### Table of density and lattice parameter a for crystals of space group P4/nmm that contain selenium

The table below lists the density and lattice parameter a of 10 crystals of space group P4/nmm that contain selenium, all calculated with r2SCAN in the unnamed code.

```
crystal   density (g/cm³)   a (Å)
ThSeO               9.418  4.0388
In2SeS              5.941  4.0909
Cd2SeS              6.437  3.9468
ThBiSe             10.148  4.3876
HfGeSe              9.707  3.7079
BaAgSeF             6.336  4.3545
ThPSe               8.072  4.0900
ThSbSe              8.890  4.2890
LaZnSbSe            6.339  4.8863
InAgSe2             6.952  3.9697
```

A plot of the lattice parameter a against the density would show the points scattered without a clear trend. The lattice parameter a is largest for LaZnSbSe, at 4.8863 Å, and smallest for HfGeSe, at 3.7079 Å. Cd2SeS and LaZnSbSe have nearly equal densities, 6.437 g/cm³ and 6.339 g/cm³, yet quite different lattice parameters a, 3.9468 Å and 4.8863 Å.